## Computed band gap and ionisation energy of selected films with (11-20) faces

For 10 films with (11-20) faces, the band gap and ionisation energy were calculated with SIESTA at the PBE level and are given in the table. The crystal structures had been relaxed with r2SCAN before these calculations.

| crystal | crystal structure | film | band gap (eV) | ionisation energy (eV) |
|---|---|---|---|---|
| ScAlO3(11-20) | R3c | 10.1 Å | 3.869 | 6.5 |
| CsGeCl3(11-20) | R3m | 7.7 Å | 3.193 | 5.7 |
| NaLuS2(11-20) | R-3m | 3.9 Å | 3.128 | 5.5 |
| Zn2SeS(11-20) | P3m1 | 9.7 Å | 2.557 | 5.8 |
| KYS2(11-20) | R-3m | 10.1 Å | 1.955 | 4.1 |
| ZnCdSeS(11-20) | R3m | 8.0 Å | 1.939 | 5.9 |
| Ba2PCl(11-20) | R-3m | 9.2 Å | 1.514 | 2.4 |
| AlInP2(11-20) | R3m | 6.0 Å | 0.667 | 5.3 |
| GaInBiAs(11-20) | R3m | 11.0 Å | 0.408 | 4.3 |
| Na2PtC2(11-20) | P-3m1 | 9.1 Å | 0.199 | 3.2 |

The ionisation energy is highest for ScAlO3(11-20) (6.5 eV) and lowest for Ba2PCl(11-20) (2.4 eV). Crystals with a larger band gap mostly also have a higher ionisation energy. This does not hold for NaLuS2(11-20) and ZnCdSeS(11-20): NaLuS2(11-20) has the larger band gap of the two, 3.128 eV compared with 1.939 eV, while its ionisation energy of 5.5 eV is lower than the 5.9 eV of ZnCdSeS(11-20). Although KYS2(11-20) and ZnCdSeS(11-20) are close in band gap, at 1.955 eV and 1.939 eV, their ionisation energy values of 4.1 eV and 5.9 eV are clearly different.